# Crystals that contain tellurium: band gaps

For 6 crystals that contain tellurium, we calculated band gaps with r2SCAN in the unnamed plane-wave code. The results are in the table. Before the calculations, the structures were relaxed with PBE. Unlike the other columns, the mean atomic mass follows directly from the formula.

| crystal | structure | band gap (eV) | mean atomic mass (u) |
|---|---|---|---|
| MoTe3O12 | P4/m | 1.1 | 42 |
| FeTe2 | Pnnm | 0.4 | 104 |
| Ge2Bi2Te5 | Cm | 0.3 | 133 |
| Sn3PbTe4 | Pm-3m | 0.2 | 134 |
| TaTeS | F-43m | 0.0 | 114 |
| Cd3Pb3Te5S | Pmmm | 0.0 | 136 |

In most cases, the crystal with the larger band gap has the lower mean atomic mass. Compare Sn3PbTe4 and TaTeS. Sn3PbTe4 has a larger band gap (0.2 eV, against 0.0 eV for TaTeS), but a higher mean atomic mass (134 u, against 114 u).